# Films that contain mercury: electron affinity, mean nearest-neighbour distance, ionisation energy and minimum direct gap

Here we list electron affinity, mean nearest-neighbour distance, ionisation energy and minimum direct gap for 8 films that contain mercury. The calculations used PBEsol and were run in the unnamed code.

```
crystal               crystal structure                     film  electron affinity (eV)  mean nearest-neighbour distance (Å)  ionisation energy (eV)  minimum direct gap (eV)
HgTe(110)                   zinc blende                   14.0 Å                   4.544                               2.7704                    4.83                    0.281
HgP4(010)                        P2_1/c                   15.6 Å                   4.519                               2.2597                    4.93                    0.450
Hg2Pb3Te5(11-20)                      –  11 Å, Hg at the surface                   4.619                               2.9945                    4.84                    0.645
CdHgTeS(11-20)                      R3m                    8.7 Å                   4.451                               2.5512                    5.37                    0.917
ZnHgTeSe(11-20)                     R3m                    8.6 Å                   4.371                               2.5008                    5.30                    0.927
Zn2CdHg3Se3S3(10-10)               P31m                   12.4 Å                   4.703                               2.4069                    5.69                    0.986
ZnHgSeS(11-20)                     P3m1                    8.1 Å                   4.385                               2.3906                    5.67                    1.288
MgZnHgTe3(100)                     Imm2                    4.5 Å                   3.559                               2.6551                    5.29                    1.727
```

Crystals with a larger minimum direct gap mostly have a higher ionisation energy as well. There are exceptions. The trend does not hold for MgZnHgTe3(100) and CdHgTeS(11-20). Minimum direct gap: 1.727 eV for MgZnHgTe3(100), 0.917 eV for CdHgTeS(11-20). Ionisation energy: 5.29 eV for MgZnHgTe3(100), 5.37 eV for CdHgTeS(11-20). So MgZnHgTe3(100) has the larger minimum direct gap, but its ionisation energy is lower. For the 3 crystals that contain sulfur, the ionisation energy averages 5.58 eV. For the remaining crystals it averages 5.04 eV.